The density, Poisson's ratio and transverse speed of sound of crystals of space group C2/m that contain nitrogen from calculations

In this section we compare 13 crystals of space group C2/m that contain nitrogen. With SevenNet-0 in SevenNet 0.13.0, we calculate their density, Poisson's ratio and transverse speed of sound, which the table lists.

| crystal | density (g/cm³) | Poisson's ratio | transverse speed of sound (km/s) |
|---|---|---|---|
| Ti4CN3 | 5.24 | 0.268 | 5.417 |
| HfTa2Nb4N7 | 10.78 | 0.359 | 2.985 |
| Zr4CN3 | 6.95 | 0.297 | 4.014 |
| Zr2Hf2NbN5 | 9.85 | 0.352 | 3.110 |
| Zr4Hf2C3N3 | 8.82 | 0.277 | 3.781 |
| Zr3HfN4 | 8.68 | 0.335 | 3.366 |
| Hf4CN3 | 13.41 | 0.313 | 2.850 |
| Hf5NbN6 | 12.72 | 0.368 | 2.615 |
| Ti6AlN7 | 5.13 | 0.288 | 5.320 |
| TaZn2N3 | 9.34 | 0.375 | 2.365 |
| TaNb3C2N2 | 9.46 | 0.338 | 3.289 |
| Sc7AlN8 | 4.25 | 0.267 | 4.998 |
| Ti3CrN4 | 5.57 | 0.310 | 4.299 |

- The density and the transverse speed of sound mostly move in opposite directions: a higher density usually comes with a lower transverse speed of sound.
- Compared with TaZn2N3, HfTa2Nb4N7 goes against the trend. It has a higher density, 10.78 g/cm³ instead of 9.34 g/cm³, and still its transverse speed of sound of 2.985 km/s is higher than the 2.365 km/s of TaZn2N3.
- The series Ti4CN3 5.24 g/cm³, Zr4CN3 6.95 g/cm³, Hf4CN3 13.41 g/cm³ replaces one element by the next one down its group, and each step raises the density.